Computed electron affinity, ionisation energy and band gap for a set of films that contain phosphorus

Calculations with PBEsol+D3(BJ) in SIESTA supply the electron affinity, ionisation energy and band gap of the 9 films that contain phosphorus shown below. Before these calculations, the structures were relaxed with a different method, PBEsol.

```
crystal           crystal structure    film  electron affinity (eV)  ionisation energy (eV)  band gap (eV)
Ga2InSb2P(100)                I-4m2   4.3 Å                     4.0                    4.46          0.410
Ga4InSb4P(010)                   Cm   8.6 Å                     3.8                    4.58          0.755
In5Sb3AsP(11-20)                R3m   8.9 Å                     3.8                    4.69          0.901
Ga3As2P(100)                 Pmn2_1   7.9 Å                     4.0                    5.02          1.060
GaIn2P3(100)                  I-4m2  10.1 Å                     4.1                    5.02          0.888
In5As2P3(11-20)                 R3m   8.4 Å                     3.8                    5.07          1.234
Ga2AsP(11-20)                   R3m   5.9 Å                     4.9                    5.10          0.228
GaInP2(100)                  Pmn2_1   6.0 Å                     4.7                    5.31          0.606
AlP(11-20)                 wurtzite  17.4 Å                     3.8                    5.50          1.715
```

The band gap generally decreases as the electron affinity increases. Where the electron affinity is larger, the band gap is for the most part smaller. The tendency does not hold for Ga3As2P(100) and Ga4InSb4P(010). With an electron affinity of 4.0 eV, Ga3As2P(100) lies above Ga4InSb4P(010) at 3.8 eV, yet the band gap of Ga3As2P(100) is larger, with 1.060 eV against 0.755 eV. A mean band gap of 0.658 eV is found for the 6 crystals that contain gallium, and one of 1.283 eV for all other crystals in the table.